### The transverse speed of sound, mean nearest-neighbour distance and minimum optical phonon frequency of crystals of the Cu3Au type

The table below lists the transverse speed of sound, mean nearest-neighbour distance and minimum optical phonon frequency of 11 crystals of the Cu3Au type, all calculated with PBEsol in VASP.

```json
[
  {"crystal": "ThPt3", "transverse speed of sound (km/s)": 1.7, "mean nearest-neighbour distance (Å)": 2.96, "min. optical phonon at Γ (cm⁻¹)": 97},
  {"crystal": "NbCo3", "transverse speed of sound (km/s)": 3.9, "mean nearest-neighbour distance (Å)": 2.53, "min. optical phonon at Γ (cm⁻¹)": 191},
  {"crystal": "Ni3Sn", "transverse speed of sound (km/s)": 3.0, "mean nearest-neighbour distance (Å)": 2.60, "min. optical phonon at Γ (cm⁻¹)": 146},
  {"crystal": "YPd3", "transverse speed of sound (km/s)": 2.5, "mean nearest-neighbour distance (Å)": 2.87, "min. optical phonon at Γ (cm⁻¹)": 128},
  {"crystal": "CaIn3", "transverse speed of sound (km/s)": 1.9, "mean nearest-neighbour distance (Å)": 3.28, "min. optical phonon at Γ (cm⁻¹)": 77},
  {"crystal": "PdRu3", "transverse speed of sound (km/s)": 3.8, "mean nearest-neighbour distance (Å)": 2.68, "min. optical phonon at Γ (cm⁻¹)": 141},
  {"crystal": "NiPt3", "transverse speed of sound (km/s)": 2.3, "mean nearest-neighbour distance (Å)": 2.70, "min. optical phonon at Γ (cm⁻¹)": 123},
  {"crystal": "Ag3Hg", "transverse speed of sound (km/s)": 1.5, "mean nearest-neighbour distance (Å)": 2.92, "min. optical phonon at Γ (cm⁻¹)": 88},
  {"crystal": "YPb3", "transverse speed of sound (km/s)": 1.1, "mean nearest-neighbour distance (Å)": 3.40, "min. optical phonon at Γ (cm⁻¹)": 68},
  {"crystal": "MnZn3", "transverse speed of sound (km/s)": 2.7, "mean nearest-neighbour distance (Å)": 2.64, "min. optical phonon at Γ (cm⁻¹)": 155},
  {"crystal": "CuAu3", "transverse speed of sound (km/s)": 1.4, "mean nearest-neighbour distance (Å)": 2.81, "min. optical phonon at Γ (cm⁻¹)": 87}
]
```

The transverse speed of sound tends to follow the minimum optical phonon frequency. Crystals whose minimum optical phonon frequency is higher mostly show a higher transverse speed of sound, though not in every case. One departure from the rule is found in Ag3Hg, whose minimum optical phonon frequency of 88 cm⁻¹ is higher than the 77 cm⁻¹ of CaIn3, while its transverse speed of sound of 1.5 km/s is lower than the 1.9 km/s of CaIn3. Of all the crystals in the table, NbCo3 has the highest minimum optical phonon frequency, 191 cm⁻¹, and YPb3 the lowest, 68 cm⁻¹.